The table lists the transverse speed of sound and elastic constant C12 of 13 crystals of space group I-42d, calculated with PET-MAD-S 1.6 in UPET. Unlike the other columns, the mean atomic mass comes from the formula alone, not from the calculations.

| crystal | transverse speed of sound (km/s) | mean atomic mass (u) | C12 (GPa) |
|---|---|---|---|
| SiPbC2 | 3.625 | 64.83 | 103.8 |
| ZnSnSb2 | 2.071 | 106.90 | 32.8 |
| CdSnP2 | 2.339 | 73.27 | 50.9 |
| CaLa2Se4 | 2.282 | 90.54 | 24.5 |
| GeSiC2 | 5.955 | 31.18 | 119.7 |
| Hf2SiN4 | 3.399 | 63.01 | 159.3 |
| ScCuTe2 | 1.205 | 90.93 | 43.3 |
| ZnSnAs2 | 2.443 | 83.48 | 42.1 |
| ZnGeAs2 | 2.716 | 71.96 | 46.6 |
| Ge2SnN4 | 3.683 | 45.71 | 138.7 |
| LiGaSe2 | 2.102 | 58.65 | 25.2 |
| CdSiAs2 | 2.600 | 72.58 | 48.0 |
| CdSnAs2 | 1.982 | 95.24 | 45.5 |

Of all entries, Hf2SiN4 has the highest elastic constant C12, at 159.3 GPa, and CaLa2Se4 the lowest elastic constant C12, at 24.5 GPa. Crystals with a higher elastic constant C12 mostly have a higher transverse speed of sound as well. Compare ScCuTe2 with CaLa2Se4: the elastic constant C12 is 43.3 GPa for ScCuTe2 and 24.5 GPa for CaLa2Se4, while the transverse speed of sound is 1.205 km/s and 2.282 km/s. So the crystal with the higher elastic constant C12 here has the lower transverse speed of sound.